## Calculated band gap, maximum atomic spin moment and ionisation energy of films that contain vanadium

In this exercise we work with 8 films that contain vanadium, whose band gap, maximum atomic spin moment and ionisation energy were computed at the PBE level in VASP.

```json
[
  {"crystal": "GdVO4(110)", "crystal structure": "I4_1/amd", "film": "10.3 Å", "band gap (eV)": 2.654, "max. spin moment of an atom (μB)": 6.776, "ionisation energy (eV)": 7.394},
  {"crystal": "V2Mn2O7(110)", "crystal structure": "C2/m", "film": "5.1 Å", "band gap (eV)": 1.130, "max. spin moment of an atom (μB)": 4.338, "ionisation energy (eV)": 6.029},
  {"crystal": "VMnO4(001)", "crystal structure": "P2_1/c", "film": "7.3 Å", "band gap (eV)": 0.251, "max. spin moment of an atom (μB)": 3.524, "ionisation energy (eV)": 6.094},
  {"crystal": "VCrO4(110)", "crystal structure": "I4_1md", "film": "4.6 Å", "band gap (eV)": 0.394, "max. spin moment of an atom (μB)": 2.625, "ionisation energy (eV)": 5.965},
  {"crystal": "NbVO4(100)", "crystal structure": "Imm2", "film": "4.0 Å", "band gap (eV)": 0.255, "max. spin moment of an atom (μB)": 1.593, "ionisation energy (eV)": 4.216},
  {"crystal": "HfVO4(110)", "crystal structure": "I4_1md", "film": "4.7 Å", "band gap (eV)": 0.206, "max. spin moment of an atom (μB)": 0.935, "ionisation energy (eV)": 4.837},
  {"crystal": "Zr3VO8(001)", "crystal structure": "Immm", "film": "6.8 Å", "band gap (eV)": 0.371, "max. spin moment of an atom (μB)": 0.917, "ionisation energy (eV)": 4.666},
  {"crystal": "V4GaS8(001)", "crystal structure": "F-43m", "film": "4.9 Å", "band gap (eV)": 0.150, "max. spin moment of an atom (μB)": 0.724, "ionisation energy (eV)": 5.244}
]
```

Of all entries, GdVO4(110) shows the highest ionisation energy (7.394 eV), while NbVO4(100) shows the lowest (4.216 eV). Next, set maximum atomic spin moment against ionisation energy. On the whole, the crystals with a larger maximum atomic spin moment are those with a higher ionisation energy. Compare NbVO4(100) with V4GaS8(001). With 1.593 μB against 0.724 μB, NbVO4(100) has the larger maximum atomic spin moment, and still its ionisation energy is lower: 4.216 eV against 5.244 eV.